### Calculated effective electron mass and effective hole mass of crystals that contain selenium

This section reports effective electron mass and effective hole mass of 6 crystals that contain selenium, computed with optB88-vdW in CP2K. All calculations used geometries relaxed beforehand with rev-vdW-DF2. Mean atomic masses in the table are derived from the formulae, not from the calculations.

| crystal | electron mass (mₑ) | hole mass (mₑ) | mean atomic mass (u) |
|---|---|---|---|
| W3MoSe7S (P3m1) | 0.545 | 1.008 | 103 |
| PdSeO3 (P2_1/m) | 2.084 | 2.096 | 47 |
| Sn2SeS3 (P3m1) | 0.346 | 0.599 | 69 |
| ZrSn4Se2S8 (P3m1) | 0.576 | 0.594 | 65 |
| Zr2SeS3 (P3m1) | 0.699 | 0.310 | 60 |
| W2Mo2Te5Se3 (P3m1) | 0.473 | 0.741 | 120 |

The largest effective electron mass in the table belongs to PdSeO3 (2.084 mₑ), the smallest to Sn2SeS3 (0.346 mₑ). There is a tendency for the mean atomic mass to be lower in crystals whose effective electron mass is larger, with some exceptions. The tendency does not hold for W3MoSe7S compared with Sn2SeS3. With a larger effective electron mass (0.545 mₑ, against 0.346 mₑ for Sn2SeS3), W3MoSe7S has a higher mean atomic mass, 103 u against 69 u.